**Table of volume per atom and formation energy: crystals of three elements**

Calculated values of volume per atom and formation energy are given below for 9 crystals of three elements. All calculations used PBEsol and were run in VASP 6.6.1.

| crystal | volume per atom (Å³) | formation energy (eV/atom) |
|---|---|---|
| TiNb2Al9 (C2/m) | 15.6 | -0.424 |
| Zn5Cd3O8 (Pm) | 13.4 | -1.268 |
| HfNi4As2 (P4_2/mnm) | 12.9 | -0.560 |
| Sn4PbTe5 (I4/mmm) | 31.6 | -0.305 |
| Ta3Mn3Sn2 (P-6m2) | 16.2 | 0.109 |
| ZrTi3Si4 (Pmm2) | 15.2 | -0.597 |
| SiGe5C2 (P-42m) | 16.5 | 0.510 |
| Ga4BiSb3 (Cm) | 29.3 | -0.059 |
| ZrTa2Ga9 (C2/m) | 15.8 | -0.338 |

The largest volume per atom belongs to Sn4PbTe5 (31.6 Å³) and the smallest to HfNi4As2 (12.9 Å³). There is a general tendency for the formation energy to be higher where the volume per atom is larger. Sn4PbTe5 and Ta3Mn3Sn2 are an exception: the volume per atom of Sn4PbTe5 is larger (31.6 Å³ against 16.2 Å³), but its formation energy of -0.305 eV/atom is lower than that of Ta3Mn3Sn2 (0.109 eV/atom).